Calculated density of states near the Fermi level, distance to the site's neighbours, change in volume per atom and substitution energy of gallium-doped crystals that contain silicon

The density of states near the Fermi level, distance to the site's neighbours, change in volume per atom and substitution energy were calculated for 10 gallium-doped crystals that contain silicon. The method is PBEsol. The program is the unnamed code.

```json
[
  {"crystal": "CoPtSi2", "crystal structure": "Pmn2_1", "defect": "Ga-doped, cell of 32 atoms", "DOS within 0.4 eV of the Fermi level (states/eV per atom)": 0.3, "mean distance to neighbours (Å)": 2.57, "change in volume (%)": 0.055, "substitution energy (eV)": 2.48},
  {"crystal": "Pt4Si3Ge", "crystal structure": "Pm", "defect": "Ga-doped, cell of 32 atoms", "DOS within 0.4 eV of the Fermi level (states/eV per atom)": 0.2, "mean distance to neighbours (Å)": 2.67, "change in volume (%)": 0.273, "substitution energy (eV)": -0.30},
  {"crystal": "Ta5Si3", "crystal structure": "I4/mcm", "defect": "Ga-doped, cell of 32 atoms", "DOS within 0.4 eV of the Fermi level (states/eV per atom)": 0.3, "mean distance to neighbours (Å)": 2.78, "change in volume (%)": 0.427, "substitution energy (eV)": 0.60},
  {"crystal": "Hf5Si3", "crystal structure": "P6_3/mcm", "defect": "Ga-doped, cell of 32 atoms", "DOS within 0.4 eV of the Fermi level (states/eV per atom)": 0.5, "mean distance to neighbours (Å)": 2.88, "change in volume (%)": 0.468, "substitution energy (eV)": 0.76},
  {"crystal": "FeSi", "crystal structure": "CsCl type", "defect": "Ga-doped, cell of 32 atoms", "DOS within 0.4 eV of the Fermi level (states/eV per atom)": 0.3, "mean distance to neighbours (Å)": 2.41, "change in volume (%)": 0.519, "substitution energy (eV)": 0.71},
  {"crystal": "Ni6Pt2Si3Ge", "crystal structure": "Pm", "defect": "Ga-doped, cell of 24 atoms", "DOS within 0.4 eV of the Fermi level (states/eV per atom)": 0.4, "mean distance to neighbours (Å)": 2.56, "change in volume (%)": 0.541, "substitution energy (eV)": 0.18},
  {"crystal": "AlCo2Si2", "crystal structure": "P-3m1", "defect": "Ga-doped, cell of 45 atoms", "DOS within 0.4 eV of the Fermi level (states/eV per atom)": 0.4, "mean distance to neighbours (Å)": 2.58, "change in volume (%)": 0.577, "substitution energy (eV)": 0.68},
  {"crystal": "NiSi", "crystal structure": "Pnma", "defect": "Ga-doped, cell of 32 atoms", "DOS within 0.4 eV of the Fermi level (states/eV per atom)": 0.3, "mean distance to neighbours (Å)": 2.47, "change in volume (%)": 0.604, "substitution energy (eV)": 0.36},
  {"crystal": "AlSi2O6", "crystal structure": "C222", "defect": "Ga-doped, cell of 36 atoms", "DOS within 0.4 eV of the Fermi level (states/eV per atom)": 0.6, "mean distance to neighbours (Å)": 1.81, "change in volume (%)": 0.640, "substitution energy (eV)": 3.21},
  {"crystal": "Si6GeC3", "crystal structure": "Cm", "defect": "Ga-doped, cell of 30 atoms", "DOS within 0.4 eV of the Fermi level (states/eV per atom)": 0.2, "mean distance to neighbours (Å)": 2.30, "change in volume (%)": 6.229, "substitution energy (eV)": 0.64}
]
```

The largest value of the change in volume per atom is 6.229 %, for Ga-doped Si6GeC3. The smallest is 0.055 %, for Ga-doped CoPtSi2. Crystals with a larger distance to the site's neighbours mostly have a smaller change in volume per atom. The tendency does not hold for Ga-doped Hf5Si3 and Ga-doped CoPtSi2. The distance to the site's neighbours of Ga-doped Hf5Si3 is larger (2.88 Å, against 2.57 Å for Ga-doped CoPtSi2). Its change in volume per atom is larger (0.468 %, against 0.055 %). A further exception is Ga-doped AlCo2Si2 compared with Ga-doped FeSi. The distance to the site's neighbours of Ga-doped AlCo2Si2 is larger, 2.58 Å compared with 2.41 Å. Yet its change in volume per atom, 0.577 %, is larger than the 0.519 % of Ga-doped FeSi. The mean change in volume per atom is 2.348 % for the crystals that contain germanium. There are 3 of them. The mean for all other crystals is 0.470 %. The defects carry no charge. Their energies refer to the pure elements as the source and sink of atoms.